## Crystals of space group P3m1: estimated Vickers hardness and elastic constant C12

For 14 crystals of space group P3m1 we calculated the estimated Vickers hardness and elastic constant C12 with PBEsol, using VASP. The results are collected in the table below.

```
crystal      estimated Vickers hardness (GPa)  C12 (GPa)
GaIn2Sb2As                                3.5         34
Ga2InSb3                                  3.6         31
In2AsP                                    4.3         45
Ga4B2Sb3As3                               4.9         51
Al2GaSb2P                                 5.0         38
Ga2InAs3                                  5.2         40
GaIn2P3                                   5.5         45
Al3As2P                                   6.3         50
InB2AsP2                                  6.3         28
GaB2Sb3                                   6.8         38
Ga3P2N                                    7.9         66
AlIn3N4                                   9.2        107
AlGa3PN3                                 12.0         92
B3AsPN                                   13.9        169
```

Crystals with a higher estimated Vickers hardness generally have a higher elastic constant C12 as well. InB2AsP2 and In2AsP depart from this pattern: with 6.3 GPa against 4.3 GPa, InB2AsP2 has the higher estimated Vickers hardness, yet its elastic constant C12 of 28 GPa is lower than the 45 GPa found for In2AsP. The same holds for GaB2Sb3 relative to Ga4B2Sb3As3. Although the estimated Vickers hardness of GaB2Sb3 (6.8 GPa) is higher than that of Ga4B2Sb3As3 (4.9 GPa), the elastic constant C12 of GaB2Sb3 (38 GPa) is lower than that of Ga4B2Sb3As3 (51 GPa). Crystals that contain nitrogen, of which there are 4, show a mean estimated Vickers hardness of 10.8 GPa, against 5.1 GPa for the rest of the table.